The table below collects the densities of states near the Fermi level for 12 crystals of space group C2/m, computed with r2SCAN+rVV10 in VASP 6.6.1. Just so it's clear where the structures come from, they had been relaxed with r2SCAN beforehand, not with the method used for these values. Mean atomic mass is different: there is no calculation behind it, just the chemical formula.

```
crystal    DOS within 0.2 eV of the Fermi level (states/eV per atom)  mean atomic mass (u)
RhRu5                                                           1.02                101.38
Ti2Mo3                                                          1.01                 76.72
Mg4Ni3                                                          0.60                 39.04
Ni2Cu5                                                          0.49                 62.16
AlNi                                                            0.49                 42.84
WMo3N4                                                          0.41                 65.96
NiCu5                                                           0.40                 62.74
WAs2                                                            0.35                111.23
WCO                                                             0.35                 70.62
MoAs2                                                           0.33                 81.93
HfTiNb2C4                                                       0.31                 57.53
Ge2Sn                                                           0.02                 87.99
```

If we look down the density of states near the Fermi level column, RhRu5 has the highest density of states near the Fermi level, 1.02 states/eV per atom, while Ge2Sn has the lowest density of states near the Fermi level, 0.02 states/eV per atom. Sorting these crystals by mean atomic mass tells us nothing clear about their density of states near the Fermi level.